# The density of states near the Fermi level and defect formation energy of point defects in crystals that contain nitrogen from calculation

We calculated the density of states near the Fermi level and defect formation energy of 7 point defects in crystals that contain nitrogen with PBEsol in SIESTA. The table collects the results.

```
crystal	crystal structure	defect	DOS within 0.4 eV of the Fermi level (states/eV per atom)	defect formation energy (eV)
ZrTiN2	R-3m	Ti-on-Zr antisite, cell of 28 atoms	0.40	0.0
Ni2HN	P-4m2	N vacancy, cell of 31 atoms	0.46	0.9
HfTi3N4	C2/m	O interstitial, cell of 33 atoms	0.36	1.2
HfNb2CN2	P-3m1	Nb-on-Hf antisite, cell of 24 atoms	0.38	1.5
Ti2NO	R-3m	B interstitial, cell of 29 atoms	0.39	3.2
HfTiBN	R3m	Ti vacancy, cell of 27 atoms	0.30	4.9
ZrN	rock salt	N interstitial, cell of 33 atoms	0.31	7.2
```

The density of states near the Fermi level ranges from 0.30 states/eV per atom for the Ti vacancy in HfTiBN to 0.46 states/eV per atom for the N vacancy in Ni2HN. In general, the defect formation energy is lower for crystals whose density of states near the Fermi level is higher. The B interstitial in Ti2NO runs against this tendency: its density of states near the Fermi level is higher than that of the O interstitial in HfTi3N4 (0.39 states/eV per atom vs. 0.36 states/eV per atom), but its defect formation energy is higher (3.2 eV vs. 1.2 eV).